Each of the 17 crystals of space group R32 in this table has its shear modulus, elastic constant C12 and density from a PET-OMat-S calculation run in UPET.

```
crystal    shear modulus (GPa)  C12 (GPa)  density (g/cm³)
Co3Au3O8                 26.70       85.4              8.5
Hf3Ti3N4                115.28      135.3              9.6
Mo3PC2                  145.66      171.7              8.0
Nb5Mo3                   49.24      160.0              8.8
VGaO3                    73.45      170.1              5.4
CrFeO3                   93.79      142.8              5.0
VFeO3                    67.51      153.7              4.8
W5Mo3                   116.03      172.2             15.4
Ru5Mo3                   52.38      222.5             11.2
LiTiC2O6                 26.86       42.7              2.8
Ag5Sn                    21.42       67.5              9.7
Ag3Au2Bi                 16.52       74.7             12.8
Cr3Ga2Mo3                98.32      149.4              8.8
Ti3Al2W3                 66.25      115.6              9.8
W3P2C                   142.86      175.7             13.0
Ag2Au3Bi                 20.74       75.6             14.1
AlMo2N3                 110.73      193.9              7.4
```

LiTiC2O6 has the lowest elastic constant C12 in the set, 42.7 GPa, while that of Ru5Mo3 is the highest, at 222.5 GPa. In most rows, elastic constant C12 and shear modulus move together: a higher elastic constant C12 usually comes with a higher shear modulus. One pair that goes against it is Ru5Mo3 and Hf3Ti3N4. Although Ru5Mo3 has the higher elastic constant C12, 222.5 GPa compared with 135.3 GPa, its shear modulus of 52.38 GPa is lower than the 115.28 GPa of Hf3Ti3N4. Averaged over the 3 crystals that contain silver, the elastic constant C12 comes to 72.6 GPa. For the others it is 149.4 GPa. Mo3PC2 and VGaO3 have nearly the same elastic constant C12, 171.7 GPa and 170.1 GPa, yet their shear moduli differ clearly: 145.66 GPa against 73.45 GPa.